## The minimum direct gaps of crystals of two elements

For 10 crystals of two elements, the minimum direct gaps come from calculations with TASK in VASP 6.6.1. The table collects them. All structures come from an earlier relaxation with r2SCAN. The formula alone gives the mean atomic mass. No calculation was needed for it.

| crystal | structure | mean atomic mass (u) | minimum direct gap (eV) |
|---|---|---|---|
| HgO2 | Pa-3 | 77.53 | 0.200 |
| NbN | I4_1md | 53.46 | 0.956 |
| BiO2 | C2/c | 80.33 | 1.923 |
| ZnO | wurtzite | 40.69 | 2.114 |
| SnS2 | Fd-3m | 60.94 | 2.116 |
| AlAs | wurtzite | 50.95 | 3.238 |
| CN | Pnnm | 13.01 | 5.098 |
| ZrO2 | Pca2_1 | 41.07 | 5.164 |
| ZrO2 | Pbcn | 41.07 | 5.582 |
| Li2O | antifluorite | 9.96 | 8.406 |

In general, a higher mean atomic mass goes with a smaller minimum direct gap. AlAs and ZnO go against this. AlAs has a higher mean atomic mass (50.95 u against 40.69 u), yet its minimum direct gap is larger (3.238 eV against 2.114 eV). Likewise, ZrO2 (Pbcn) and CN run against the tendency. For ZrO2 (Pbcn), the mean atomic mass is 41.07 u and the minimum direct gap is 5.582 eV. For CN, the values are 13.01 u and 5.098 eV. So ZrO2 (Pbcn) has the higher mean atomic mass but the larger minimum direct gap. The minimum direct gap ranges from 0.200 eV for HgO2 to 8.406 eV for Li2O. A similar mean atomic mass does not mean a similar minimum direct gap. ZnO has 40.69 u and ZrO2 (Pbcn) has 41.07 u, but their minimum direct gaps are 2.114 eV and 5.582 eV.